## Calculated mean nearest-neighbour distance and formation energy for crystals of four elements

This table covers mean nearest-neighbour distance and formation energy for 19 crystals of four elements. The numbers come from calculations. They were run in SIESTA with PBEsol. The atomic mass values are not results of the calculations. They follow from the composition in the formula.

| crystal | structure | mean nearest-neighbour distance (Å) | formation energy (eV/atom) | mean atomic mass (u) |
|---|---|---|---|---|
| InCuAuSn | P3m1 | 2.6682 | -0.076 | 123.5 |
| ZrHfHg2Si2 | P-3m1 | 2.7576 | -0.370 | 121.2 |
| InNi3AuBi | P3m1 | 2.6440 | 0.084 | 116.1 |
| SiSnPbC | Pmm2 | 2.3773 | 0.895 | 91.5 |
| Zn4Cd4Te5S3 | P3m1 | 2.5646 | -0.381 | 90.3 |
| ZrHf5C2N4 | C2/m | 2.2543 | -1.834 | 88.6 |
| Sr2Ag2SiGe | Pmm2 | 2.8420 | -0.451 | 81.9 |
| Ta3Nb3S4O4 | Pm | 2.2268 | -1.584 | 72.4 |
| BaCaHf2O6 | P4/mmm | 2.2108 | -3.525 | 63.0 |
| BaZr2PbO6 | Pmm2 | 2.1904 | -3.051 | 62.3 |
| ZrTaNbSi6 | P2 | 2.5929 | -0.645 | 59.3 |
| BaScSiH | P-6m2 | 2.4944 | -0.555 | 52.8 |
| VNiSi2Ge2 | F222 | 2.6041 | -0.052 | 51.8 |
| La3AlFe2O9 | Cmmm | 2.0465 | -2.876 | 46.6 |
| YScIn2O6 | P-3m1 | 2.1362 | -2.599 | 45.9 |
| Nb2V2CN3 | Cmmm | 2.1070 | -1.176 | 42.7 |
| Li2TaNbO6 | P4/m | 2.0491 | -2.681 | 38.4 |
| Li3Fe3PdO8 | R-3m | 2.0392 | -1.421 | 28.2 |
| ScAl2B3N6 | P31m | 1.6610 | -1.177 | 17.9 |

Sr2Ag2SiGe has the largest mean nearest-neighbour distance in the table, at 2.8420 Å. ScAl2B3N6 has the smallest, at 1.6610 Å. The mean atomic mass tends to follow the mean nearest-neighbour distance. Crystals whose mean nearest-neighbour distance is larger mostly have a mean atomic mass that is higher. An exception is VNiSi2Ge2 compared with ZrHf5C2N4. Its mean nearest-neighbour distance is larger: 2.6041 Å versus 2.2543 Å. Its mean atomic mass is lower: 51.8 u versus 88.6 u. The mean nearest-neighbour distance of InNi3AuBi is 2.6440 Å. The mean nearest-neighbour distance of VNiSi2Ge2 is 2.6041 Å, nearly the same. The mean atomic mass is 116.1 u for InNi3AuBi and 51.8 u for VNiSi2Ge2.